**Mean nearest-neighbour distance and electron affinity of single layers**

Below are 9 single layers with their mean nearest-neighbour distance and electron affinity. The values come from PBEsol calculations run in VASP.

| crystal | mean nearest-neighbour distance (Å) | electron affinity (eV) |
|---|---|---|
| MoO2 | 2.024 | 5.7 |
| Ti2SeS3 | 2.415 | 5.9 |
| SrBiTe2F | 2.764 | 4.4 |
| ZrTiSeS2O3 | 1.981 | 4.5 |
| ZrHf4Se10 | 2.655 | 5.1 |
| BiAsTeSe2 | 2.786 | 4.9 |
| Sn3Se2S2O2 | 2.339 | 4.7 |
| CaMg2Cl6 | 2.519 | 2.7 |
| ZrTiSn2S8 | 2.462 | 5.8 |

The electron affinity ranges from 2.7 eV for CaMg2Cl6 to 5.9 eV for Ti2SeS3. Between the electron affinity and the mean nearest-neighbour distance, this table shows no clear connection.